Comparing band gap, lattice parameter a and formation energy in crystals of space group Pn-3m

Using SIESTA 5.4.2 with LDA, the band gap, lattice parameter a and formation energy were calculated for 7 crystals of space group Pn-3m. The table below shows what came out.

```
crystal,band gap (eV),a (Å),formation energy (eV/atom)
Mg3Sb2,0.23,6.5602,-0.2354
Zn3P2,0.00,5.5481,0.0593
Na2O,0.66,4.9179,-1.2200
Mg3P2,1.04,5.9715,-0.4458
Na3LiO2,2.63,5.2719,-1.5580
Mg3ZnSi2,0.00,6.1626,-0.0387
NaLi3S2,3.43,5.8886,-1.3638
```

In this table, a higher formation energy mostly comes with a smaller band gap. We should read this as a tendency, since not every pair of crystals follows it. Mg3P2 does not follow this pattern. Its formation energy of -0.4458 eV/atom is higher than the -1.2200 eV/atom of Na2O, yet its band gap, 1.04 eV, is larger than that of Na2O (0.66 eV). The formation energy spans a range from -1.5580 eV/atom for Na3LiO2 up to 0.0593 eV/atom for Zn3P2. These are the lowest and highest values in the table. If we pick out the 3 crystals that contain sodium, their mean formation energy comes to -1.3806 eV/atom. The others have a mean formation energy of -0.1651 eV/atom.